Below are 18 crystals with the cubic perovskite structure that contain oxygen. Their elastic constant C44, Poisson's ratio and elastic constant C11 were computed at the SevenNet-0 level with SevenNet 0.13.0.

```
crystal  C44 (GPa)  Poisson's ratio  C11 (GPa)
BaGeO3         123             0.24      225.7
YAlO3          110             0.26      349.7
SrTiO3          97             0.25      302.2
SrHfO3          80             0.26      337.0
BaZrO3          80             0.26      283.7
NdCuO3          76             0.31      313.8
AlInO3          75             0.34      268.4
CaSnO3          74             0.26      291.3
SrSnO3          72             0.26      258.7
SrZrO3          70             0.27      313.9
BaRuO3          69             0.33      186.8
YCuO3           69             0.31      330.2
LaCuO3          68             0.32      290.7
InFeO3          50             0.36      158.5
RuPbO3          47             0.44      173.9
TaCdO3          27             0.38      304.7
MgTaO3           8             0.42      359.6
ScInO3           5             0.41      243.7
```

A tendency appears when we sort by the Poisson's ratio. As the Poisson's ratio becomes higher, the elastic constant C44 mostly becomes lower. AlInO3 and YCuO3 run against this tendency. Although AlInO3 has the higher Poisson's ratio (0.34, compared with 0.31 for YCuO3), its elastic constant C44 of 75 GPa is higher than the 69 GPa of YCuO3. For RuPbO3 the Poisson's ratio is 0.44, the highest value in the table. For BaGeO3 it is 0.24, the lowest value. A group series is SrTiO3 0.25, SrZrO3 0.27, SrHfO3 0.26. Here one element moves down its group. The Poisson's ratio, however, follows no steady trend. We now average the Poisson's ratio over two groups. For the 4 crystals that contain strontium, the mean is 0.26. For all others it is 0.33.